# Crystals of space group P-6 that contain phosphorus: calculated lattice parameter a and maximum atomic spin moment

We calculated the lattice parameter a and maximum atomic spin moment for 13 crystals of space group P-6 that contain phosphorus and collected the results in the table below. The method was PBE+U, and the program was VASP.

| crystal | a (Å) | max. spin moment of an atom (μB) |
|---|---|---|
| GdZrCo12P7 | 8.97 | 6.9 |
| Gd2Fe12P7 | 8.98 | 6.9 |
| Gd2Co12P7 | 9.03 | 6.9 |
| Gd2Ni12P7 | 9.05 | 6.9 |
| Eu2Co12P7 | 9.10 | 6.6 |
| Eu2Ni12P7 | 9.13 | 6.6 |
| Eu2Ni12SiP6 | 9.14 | 6.6 |
| Eu2Ni9Cu3P7 | 9.20 | 6.7 |
| Gd2Ni12As4P3 | 9.24 | 6.9 |
| Eu2Mn12P7 | 9.39 | 6.6 |
| Eu2Fe12As4P3 | 9.46 | 6.7 |
| Gd2Mn12As3P4 | 9.68 | 7.0 |
| Gd5Ni9As4P3 | 9.77 | 6.9 |

The lattice parameter a was largest for Gd5Ni9As4P3 at 9.77 Å and smallest for GdZrCo12P7 at 8.97 Å. Sorting the crystals by lattice parameter a did not put the maximum atomic spin moment in any clear order. Among the crystals, 4 contain arsenic. Their mean lattice parameter a was 9.54 Å, while the others had a mean lattice parameter a of 9.11 Å.